## Computed density of states near the Fermi level and substitution energy of selected point defects in crystals that contain cobalt

For 10 point defects in crystals that contain cobalt, the density of states near the Fermi level and substitution energy were calculated with r2SCAN using VASP 6.6.1, and the results are given below.

```
crystal     crystal structure                      defect  DOS within 0.4 eV of the Fermi level (states/eV per atom)  substitution energy (eV)
CoNiPt2Si4                 Pm  Fe-doped, cell of 32 atoms                                                      0.241                      0.45
AlCo2Si2                P-3m1  Fe-doped, cell of 45 atoms                                                      0.366                      0.85
Al3Co                  P4/mmm  Au-doped, cell of 32 atoms                                                      0.425                      0.89
CaCo2As2               I4/mmm  Ni-doped, cell of 25 atoms                                                      0.461                     -0.29
CoPtO2                   R-3m  Li-doped, cell of 28 atoms                                                      0.464                     -0.70
FeCo                CsCl type  Bi-doped, cell of 32 atoms                                                      0.472                      2.82
ScCo3B2                P6/mmm  Ta-doped, cell of 36 atoms                                                      0.506                      0.80
CoSn2                  I4/mcm  Fe-doped, cell of 24 atoms                                                      0.554                      0.69
HfCo2             cubic Laves  Ni-doped, cell of 24 atoms                                                      0.799                      0.00
V3Co                    Pm-3n  Nb-doped, cell of 32 atoms                                                      0.950                      0.52
```

No clear connection between the density of states near the Fermi level and the substitution energy can be seen in this table. Nb-doped V3Co has the highest density of states near the Fermi level in the table, 0.950 states/eV per atom, and Fe-doped CoNiPt2Si4 has the lowest, 0.241 states/eV per atom. Li-doped CoPtO2 and Bi-doped FeCo have nearly the same density of states near the Fermi level (0.464 states/eV per atom and 0.472 states/eV per atom) but clearly different substitution energies (-0.70 eV and 2.82 eV). Only neutral defects are considered, and each energy assumes that atoms are exchanged with the pure elements.